**Gap between filled and empty levels and outward shift of the neighbours of selenium vacancies in crystals that contain selenium: calculated values**

The table lists the gap between filled and empty levels and outward shift of the neighbours of 10 selenium vacancies in crystals that contain selenium, calculated with r2SCAN in the unnamed code.

| crystal | crystal structure | defect | gap between filled and empty levels (eV) | mean outward shift of neighbours (Å) |
|---|---|---|---|---|
| Cu2GeSe3 | Cc | Se vacancy (site 3 of 3), cell of 35 atoms | 0.151 | 0.296 |
| SrSe | rock salt | Se vacancy, cell of 31 atoms | 0.430 | -0.013 |
| SnPb3Se4 | Pmn2_1 | Se vacancy (site 3 of 3), cell of 31 atoms | 0.436 | -0.138 |
| InSbSe3 | – | Se vacancy (next to 3 Sb), sheet, cell of 34 atoms | 0.726 | -0.168 |
| Sn2SeS3 | – | Se vacancy, sheet, cell of 35 atoms | 0.925 | 0.097 |
| KFeSe2 | C2/c | Se vacancy, cell of 31 atoms | 1.026 | 0.368 |
| ZnCd5Hg2Se8 | Cm | Se vacancy (site 2 of 8), cell of 31 atoms | 1.341 | -0.229 |
| Ge2Se3S | C2 | Se vacancy (site 2 of 2), cell of 47 atoms | 1.494 | -0.365 |
| MgZn4Te2Se3 | Cm | Se vacancy (next to 2 Mg and 2 Zn), cell of 29 atoms | 1.827 | -0.320 |
| Mg2Cd3Se4S | Imm2 | Se vacancy (next to 3 Cd and 1 Mg), cell of 29 atoms | 2.065 | -0.325 |

Across the table, the outward shift of the neighbours mostly decreased where the gap between filled and empty levels increased. Against this tendency, the gap between filled and empty levels of the Se vacancy in KFeSe2 (1.026 eV) exceeded that of the Se vacancy in SrSe (0.430 eV), while the outward shift of the neighbours of the Se vacancy in KFeSe2, at 0.368 Å, was larger than that of the Se vacancy in SrSe, at -0.013 Å. The Se vacancy in Sn2SeS3 and the Se vacancy in SnPb3Se4 also departed from the trend. Although the gap between filled and empty levels of the Se vacancy in Sn2SeS3 (0.925 eV) was larger than that of the Se vacancy in SnPb3Se4 (0.436 eV), the outward shift of the neighbours of the Se vacancy in Sn2SeS3 was larger, at 0.097 Å compared with -0.138 Å. Of the crystals listed, the Se vacancy in KFeSe2 had the largest outward shift of the neighbours (0.368 Å) and the Se vacancy in Ge2Se3S the smallest (-0.365 Å).